# Calculated estimated Vickers hardness, elastic constant C33 and mean nearest-neighbour distance of crystals of space group P3m1

The values in this table are calculated estimated Vickers hardness, elastic constant C33 and mean nearest-neighbour distance for 7 crystals of space group P3m1, obtained with CHGNet 0.3.0 as implemented in the chgnet package.

| crystal | estimated Vickers hardness (GPa) | C33 (GPa) | mean nearest-neighbour distance (Å) |
|---|---|---|---|
| Si2Sn | 3 | 108.37 | 2.50 |
| GaInN2 | 6 | 214.99 | 2.01 |
| InAlN2 | 9 | 284.67 | 1.97 |
| InAlSb2 | 0 | 43.28 | 2.75 |
| Al2BAs3 | 2 | 109.69 | 2.29 |
| GaInAs2 | 0 | 57.89 | 2.54 |
| Ga2BAs3 | 2 | 124.04 | 2.28 |

The sequence of crystals by elastic constant C33 runs exactly opposite to their sequence by mean nearest-neighbour distance. Of all entries, InAlSb2 has the largest mean nearest-neighbour distance (2.75 Å) and InAlN2 the smallest (1.97 Å).